The following table summarizes the formation energy and volume per atom of 10 crystals that contain rubidium, as calculated with MACE at the MACE-MPA-0 level.

| crystal | structure | formation energy (eV/atom) | volume per atom (Å³) |
|---|---|---|---|
| RbAuTe2 | P6_3/mmc | −0.29 | 33.47 |
| RbK3Te4Se | Imm2 | −0.58 | 45.39 |
| Rb3AuO | Pm-3m | −0.74 | 34.08 |
| RbGaSeO | Pmm2 | −1.22 | 23.98 |
| CsRbSnBr6 | F-43m | −1.41 | 38.52 |
| RbK3Cd4Cl12 | Im-3m | −1.54 | 29.34 |
| RbPH2O4 | P2_1/c | −2.01 | 14.20 |
| RbAlO2 | Pna2_1 | −2.68 | 16.31 |
| RbTaO3 | cubic perovskite | −2.71 | 13.52 |
| RbAlSiO4 | P6_3 | −2.94 | 15.70 |

A larger volume per atom is generally accompanied by a higher formation energy, although the trend is not strict. This tendency does not hold for CsRbSnBr6 and RbAuTe2. Although CsRbSnBr6 has the larger volume per atom of the two (38.52 Å³ against 33.47 Å³), its formation energy, −1.41 eV/atom, is lower than that of RbAuTe2, −0.29 eV/atom. For the 6 crystals that contain oxygen, the formation energy averages −2.05 eV/atom, against −0.95 eV/atom for all other entries.